Computed lattice parameter a and density for a set of crystals of the Cu3Au type

We calculated the lattice parameter a and density of 10 crystals of the Cu3Au type with r2SCAN as implemented in VASP 6.6.1, and the values are collected in the table. Unlike the other columns, the mean atomic mass was derived from the chemical formula rather than from the calculations.

| crystal | a (Å) | density (g/cm³) | mean atomic mass (u) |
|---|---|---|---|
| K3Br | 5.890 | 1.6 | 49.30 |
| Cd3C | 4.123 | 8.3 | 87.31 |
| Sn3O | 4.416 | 7.2 | 93.03 |
| Pd3Os | 3.890 | 14.4 | 127.37 |
| BiTe3 | 4.907 | 8.3 | 147.94 |
| Ta3Ga | 4.107 | 14.7 | 153.14 |
| La3Tl | 5.073 | 7.9 | 155.28 |
| ZrPt3 | 4.024 | 17.2 | 169.12 |
| ZrHg3 | 4.419 | 13.3 | 173.25 |
| Pt3Pb | 4.098 | 19.1 | 198.11 |

The lattice parameter a ranged from 3.890 Å for Pd3Os to 5.890 Å for K3Br. When the crystals were compared pairwise, the one with the larger lattice parameter a usually had the lower density. Compared with Sn3O, BiTe3 had a larger lattice parameter a (4.907 Å against 4.416 Å) but a higher density (8.3 g/cm³ against 7.2 g/cm³), contrary to the trend.